### Calculated mean nearest-neighbour distance and formation energy for crystals that contain niobium

Using MACE 0.3.16 and MACE-MPA-0, we determined the mean nearest-neighbour distance and formation energy of 17 crystals that contain niobium. The table summarizes these results.

```
crystal      structure  mean nearest-neighbour distance (Å)  formation energy (eV/atom)
TiNbN2            P3m1                                 1.96                       -1.14
Ca2NbBiO6         Amm2                                 2.02                       -2.54
Hf3NbO8           Amm2                                 2.04                       -3.40
NbCrN           P4/nmm                                 2.06                       -0.76
LaNbO4            Cmmm                                 2.08                       -3.03
K2TaNbO6            C2                                 2.13                       -2.63
Sr2TiNbO6         I4/m                                 2.14                       -3.12
Sr2TiNbO6       P4/mmm                                 2.15                       -3.12
ZrNbCrN3          P3m1                                 2.16                       -1.02
Ta3Nb4WC4         P3m1                                 2.18                       -0.51
Nb3VN4           Pm-3m                                 2.19                       -0.94
LaNbPb2S2O4       Pmm2                                 2.19                       -1.73
ZrNb2MoN4           Cm                                 2.22                       -0.91
NbCo6Si3Ge3       P6mm                                 2.37                       -0.34
NbMnNiIr          Pmm2                                 2.64                       -0.26
NbMo3            Pm-3n                                 2.65                        0.16
Nb2Cd3Bi4        P-43m                                 2.83                        0.37
```

Crystals with a higher formation energy mostly showed a larger mean nearest-neighbour distance as well. Against this tendency, the formation energy of TiNbN2 (-1.14 eV/atom) exceeded that of Sr2TiNbO6 (I4/m) (-3.12 eV/atom), while the mean nearest-neighbour distance of TiNbN2, at 1.96 Å, was smaller than that of Sr2TiNbO6 (I4/m), at 2.14 Å. Of the crystals listed, Nb2Cd3Bi4 had the largest mean nearest-neighbour distance (2.83 Å) and TiNbN2 the smallest (1.96 Å).